Crystals of two elements: mean nearest-neighbour distance, formation energy and density

We calculated the mean nearest-neighbour distance, formation energy and density of 15 crystals of two elements. The method was LDA, and the program was SIESTA 5.4.2. The column for mean atomic mass needs no calculation. The formula of each crystal determines it.

| crystal | structure | mean nearest-neighbour distance (Å) | formation energy (eV/atom) | density (g/cm³) | mean atomic mass (u) |
|---|---|---|---|---|---|
| SiO2 | P4_2/mnm | 1.76 | -3.160 | 4.3 | 20 |
| V2O5 | I4/mmm | 1.76 | -2.449 | 2.9 | 26 |
| Ti2C | Fd-3m | 2.08 | -0.751 | 4.7 | 36 |
| GeS2 | P3_121 | 2.25 | -0.342 | 3.5 | 46 |
| Na2Te | antifluorite | 3.09 | -0.963 | 3.2 | 58 |
| AlTe | R-3m | 2.60 | -0.336 | 4.3 | 77 |
| ScAg4 | I4/m | 2.85 | -0.263 | 9.5 | 95 |
| HfS | WC type | 2.56 | -1.884 | 10.7 | 105 |
| LiBi | NiAs type | 2.76 | -0.235 | 8.0 | 108 |
| AlAu | CsCl type | 2.73 | -0.332 | 11.9 | 112 |
| In2Pd | antifluorite | 2.73 | -0.391 | 8.9 | 112 |
| In5Sn | R32 | 3.27 | 0.016 | 7.6 | 115 |
| InSb | zinc blende | 2.81 | -0.097 | 5.8 | 118 |
| IrTe2 | CdI2 type | 2.66 | -0.079 | 10.4 | 149 |
| Au2Pb | cubic Laves | 2.95 | -0.025 | 16.3 | 200 |

In this table, formation energy and mean atomic mass mostly rise together. A few crystals may depart from this. GeS2 and HfS run against this trend. GeS2 has the higher formation energy (-0.342 eV/atom against -1.884 eV/atom). Yet its mean atomic mass is lower, at 46 u against 105 u. Another exception is found for ScAg4 and In2Pd. The formation energy of ScAg4 is higher, at -0.263 eV/atom compared with -0.391 eV/atom for In2Pd. Yet the mean atomic mass of ScAg4 is lower, at 95 u compared with 112 u. Of all crystals listed, In5Sn has the highest formation energy (0.016 eV/atom). SiO2 has the lowest formation energy (-3.160 eV/atom).

The volumes in this study come from LDA, which usually underestimates them slightly. The densities are therefore expected to be slightly too high.